Here are 8 films with (010) faces that contain carbon, each with its work function and density of states near the Fermi level as calculated by r2SCAN. The calculations were run in VASP.

| crystal | crystal structure | film | work function (eV) | DOS within 0.2 eV of the Fermi level (states/eV per atom) |
|---|---|---|---|---|
| HfTiC(010) | Cmmm | 3.8 Å | 3.81 | 1.10 |
| Ta5NbC3N3(010) | Amm2 | 4.5 Å | 4.49 | 0.97 |
| TaNbC2(010) | C2/m | 4.7 Å | 4.04 | 0.52 |
| HfTa2NbC4(010) | C2/m | 4.8 Å | 3.90 | 0.46 |
| TiNbCN(010) | C2/m | 4.6 Å | 3.75 | 0.42 |
| ZrNb2CN2(010) | Immm | 4.5 Å | 2.80 | 0.42 |
| Ti3CN2(010) | Cmmm | 12.7 Å | 3.34 | 0.35 |
| Hf2TaC3(010) | Immm | 9.1 Å | 3.55 | 0.19 |

- The highest density of states near the Fermi level belongs to HfTiC(010) (1.10 states/eV per atom), while Hf2TaC3(010) has the lowest (0.19 states/eV per atom).
- Crystals with a larger work function tend to have a higher density of states near the Fermi level as well.
- Compare TaNbC2(010) and HfTiC(010): the work function is larger for TaNbC2(010) (4.04 eV, against 3.81 eV), while the density of states near the Fermi level is lower (0.52 states/eV per atom, against 1.10 states/eV per atom).
- The crystals HfTiC(010) and TiNbCN(010) have nearly the same work function, 3.81 eV and 3.75 eV, yet their density of states near the Fermi level differs clearly: 1.10 states/eV per atom against 0.42 states/eV per atom.